The table below lists the effective hole mass and bulk modulus of 13 crystals that contain gallium, all calculated with PBE in GPAW.

```
crystal    structure  hole mass (mₑ)  bulk modulus (GPa)
AlGa2BAs4         Pm             0.1                  74
GaAlAs2         P3m1             0.1                  65
GaAlAs2          R3m             0.1                  65
Ga2CdTe4         I-4             0.2                  26
GaB3P4         P-43m             0.2                 131
Ga2CS            R3m             0.3                  82
GaAlP2         P-4m2             0.3                  81
Ga2CS           P3m1             0.3                  81
Ga2CdS4          I-4             0.5                  37
AlGaH6          Imma             0.6                  33
Ga2S3             Cc             0.6                  30
ScAlGaN3        P3m1             0.7                 223
AlGaSe3           Cc             1.2                  28
```

I don't see any clear relation between the effective hole mass and the bulk modulus in this table. The bulk modulus ranges from 26 GPa for Ga2CdTe4 up to 223 GPa for ScAlGaN3.